# Computed Fermi velocities for crystals of two elements

The 15 crystals of two elements in the table were treated with TPSS in Quantum ESPRESSO, and their Fermi velocities are given as calculated. Geometries come from a separate, earlier relaxation with PBEsol. The column of mean atomic mass is fixed by the composition and does not depend on the calculations.

\begin{tabular}{lrrr}
\hline
crystal & structure & mean Fermi velocity (×10⁵ m/s) & mean atomic mass (u) \\
\hline
Ni2Pd & P-3m1 & 2.679 & 74.6 \\
Ni2Pt & P-3m1 & 2.999 & 104.2 \\
CoSi & Pmmn & 3.152 & 43.5 \\
FeSi & NiAs type & 3.439 & 42.0 \\
NbRu & CsCl type & 3.509 & 97.0 \\
TiSi & rock salt & 3.525 & 38.0 \\
NiS & NiAs type & 3.566 & 45.4 \\
TiNb & Cmmm & 3.836 & 70.4 \\
MoP & rock salt & 3.888 & 63.5 \\
MoP & P6\_3/mmc & 3.915 & 63.5 \\
FePt & P4/mmm & 5.459 & 125.5 \\
AlRh & CsCl type & 5.866 & 64.9 \\
MoP & WC type & 6.299 & 63.5 \\
Li3Ag & Fm-3m & 7.757 & 32.2 \\
ZrN & rock salt & 10.443 & 52.6 \\
\hline
\end{tabular}

ZrN has the highest Fermi velocity in the table, at 10.443 ×10⁵ m/s, and Ni2Pd the lowest, at 2.679 ×10⁵ m/s. Knowing the mean atomic mass of a crystal in this set says little about its Fermi velocity. A mean Fermi velocity of 3.081 ×10⁵ m/s is found for the 3 crystals that contain nickel, compared with 5.091 ×10⁵ m/s for all others.